## Densities across crystals that contain nitrogen

For 13 crystals that contain nitrogen I calculated the densities with PBE, using the unnamed plane-wave code, and collected the results below. The mean atomic mass is simply taken from each formula and isn't part of the calculated results.

| crystal | structure | mean atomic mass (u) | density (g/cm³) |
|---|---|---|---|
| HfN | P-3m1 | 96 | 13.57 |
| Ta2N | Cmmm | 125 | 12.41 |
| AuW2N3 | Immm | 101 | 11.74 |
| HfPd2N4 | spinel | 64 | 8.80 |
| Gd2YN3 | P-3m1 | 74 | 8.08 |
| Zr5TiN6 | P-6m2 | 49 | 6.94 |
| YAuC2N2 | P-1 | 56 | 5.78 |
| ScTi3N3 | Pm-3m | 33 | 4.80 |
| Al5GaN6 | Cmmm | 24 | 4.61 |
| LiGeN | P6_3mc | 31 | 4.18 |
| AlN | Cm | 20 | 3.19 |
| B6N | Fm-3m | 11 | 2.51 |
| ScAlN2 | Pmmm | 25 | 2.09 |

HfN has the highest density in the table at 13.57 g/cm³, and ScAlN2 the lowest at 2.09 g/cm³. Crystals with a higher mean atomic mass mostly have a higher density as well, though not in every case.

Compare ScAlN2 and AlN: ScAlN2 has a mean atomic mass of 25 u and AlN one of 20 u, so ScAlN2 has the higher mean atomic mass. Its density is lower, though: 2.09 g/cm³ for ScAlN2, 3.19 g/cm³ for AlN. Although ScAlN2 has heavier atoms, it is less dense than AlN, because each atom takes up more room (19.86 Å³ versus 10.67 Å³). Density is the mean atomic mass divided by the volume per atom, so this accounts for the difference. 3 of the crystals contain aluminium. Their density averages 3.30 g/cm³, while the others come to 7.88 g/cm³.